# Calculated density of states near the Fermi level and work function of single layers

For 8 single layers, the table gives density of states near the Fermi level and work function as calculated with rSCAN in GPAW 26.7.0. Before these calculations, all structures had been relaxed with PBE+D3(BJ).

```json
[
  {"crystal": "NbWS4", "DOS within 0.2 eV of the Fermi level (states/eV per atom)": 0.445, "work function (eV)": 6.1},
  {"crystal": "NbMoSe4", "DOS within 0.2 eV of the Fermi level (states/eV per atom)": 0.612, "work function (eV)": 5.7},
  {"crystal": "Ta2PdS6", "DOS within 0.2 eV of the Fermi level (states/eV per atom)": 0.118, "work function (eV)": 5.6},
  {"crystal": "TiSe2", "DOS within 0.2 eV of the Fermi level (states/eV per atom)": 0.252, "work function (eV)": 5.5},
  {"crystal": "Ge2P2Te", "DOS within 0.2 eV of the Fermi level (states/eV per atom)": 0.353, "work function (eV)": 5.1},
  {"crystal": "TaTe2", "DOS within 0.2 eV of the Fermi level (states/eV per atom)": 0.932, "work function (eV)": 5.0},
  {"crystal": "ZrTe2", "DOS within 0.2 eV of the Fermi level (states/eV per atom)": 0.294, "work function (eV)": 5.0},
  {"crystal": "TiTe2", "DOS within 0.2 eV of the Fermi level (states/eV per atom)": 0.435, "work function (eV)": 4.9}
]
```

Across this table, density of states near the Fermi level and work function are not clearly related. The mean work function is 5.0 eV among the 4 crystals that contain tellurium and 5.7 eV among the rest. At 6.1 eV, the work function of NbWS4 is the largest in the table. At 4.9 eV, that of TiTe2 is the smallest.